For 9 crystals that contain oxygen, we calculated the effective hole mass, mean nearest-neighbour distance and formation energy with r2SCAN, using VASP 6.6.1. The results are collected in the table that follows.

| crystal | hole mass (mₑ) | mean nearest-neighbour distance (Å) | formation energy (eV/atom) |
|---|---|---|---|
| NbBO4 (I4_1/amd) | 1.919 | 1.571 | −2.746 |
| Zn2AgBO4 (I-42m) | 1.445 | 1.722 | −1.661 |
| MgAlGaO4 (R3m) | 1.138 | 1.924 | −2.658 |
| Sc2ZnGeO6 (P-6m2) | 1.073 | 1.926 | −2.681 |
| LuSc2AlO6 (P-6m2) | 1.230 | 2.011 | −3.573 |
| ZrTiPb2O6 (R3m) | 0.659 | 2.061 | −2.664 |
| CaHf2PbO6 (Amm2) | 0.657 | 2.125 | −3.260 |
| Ba2TaAsO6 (Fm-3m) | 0.320 | 2.198 | −2.719 |
| LaCuSeO (P4/nmm) | 0.676 | 2.441 | −2.262 |

The effective hole mass and the mean nearest-neighbour distance are broadly linked in an inverse way, in that crystals with a larger effective hole mass mostly show a smaller mean nearest-neighbour distance. One exception is LaCuSeO. Its effective hole mass of 0.676 mₑ is larger than the 0.657 mₑ of CaHf2PbO6, but its mean nearest-neighbour distance, at 2.441 Å, is larger than that of CaHf2PbO6, at 2.125 Å. The mean nearest-neighbour distance ranges from 1.571 Å for NbBO4 up to 2.441 Å for LaCuSeO.

Calculations of this kind do not show whether all of these crystals can actually be made, and some of them exist only on paper.